For 9 crystals that contain nickel, the maximum atomic spin moments were calculated with SIESTA at the PBE level. The results are given in the table. The geometries used were obtained from a preceding relaxation with PBEsol. Unlike the other quantities, the mean atomic mass follows from the composition alone and was not obtained from the calculations.

| crystal | structure | mean atomic mass (u) | max. spin moment of an atom (μB) |
|---|---|---|---|
| MnFeNi6 | P4/mmm | 57.87 | 3.3 |
| MnCo5NiPt | Immm | 75.42 | 3.0 |
| FeCoNiPt | Pmmm | 92.14 | 2.9 |
| Fe3Ni2 | C2/m | 56.98 | 2.6 |
| Fe5Ni | Cmmm | 56.32 | 2.5 |
| Y2MnCo2Ni | Pmma | 68.22 | 2.4 |
| VNiAsO6 | Cc | 31.17 | 1.5 |
| NiPd | Fd-3m | 82.56 | 0.8 |
| NiCu2Ag | R-3m | 73.41 | 0.0 |

Within this table, the maximum atomic spin moment shows no recognisable trend with the mean atomic mass.

Such calculations leave open whether all of these crystals can be produced, and some of them exist only on paper.